Crystals that contain gallium and their calculated volume per atom, bulk modulus and band gap

The table below gives the volume per atom, bulk modulus and band gap of 8 crystals that contain gallium, as calculated with r2SCAN+rVV10 in the unnamed plane-wave code.

```
crystal     structure  volume per atom (Å³)  bulk modulus (GPa)  band gap (eV)
GaAlN2          P-4m2                  10.8               206.5           3.37
AlGa5N6          P3m1                  11.1               202.9           2.62
GaN             P-6m2                  13.1               101.5           1.78
GaAlP2           P3m1                  20.3                90.8           1.78
GaCuSe2         P-4m2                  21.5                73.6           0.26
AlGa2In2P5      I-4m2                  22.2                81.7           1.56
GaInP2           P3m1                  22.7                77.4           1.06
AlGaBi2         P-4m2                  31.7                45.6           0.00
```

- The bulk modulus generally increases with the band gap. Where the band gap is larger, the bulk modulus is for the most part higher too.
- Of the crystals in the table, GaAlN2 has the largest band gap, at 3.37 eV, and AlGaBi2 the smallest, at 0.00 eV.
- A mean band gap of 2.59 eV is found for the 3 crystals that contain nitrogen, and one of 0.93 eV for all other crystals in the table.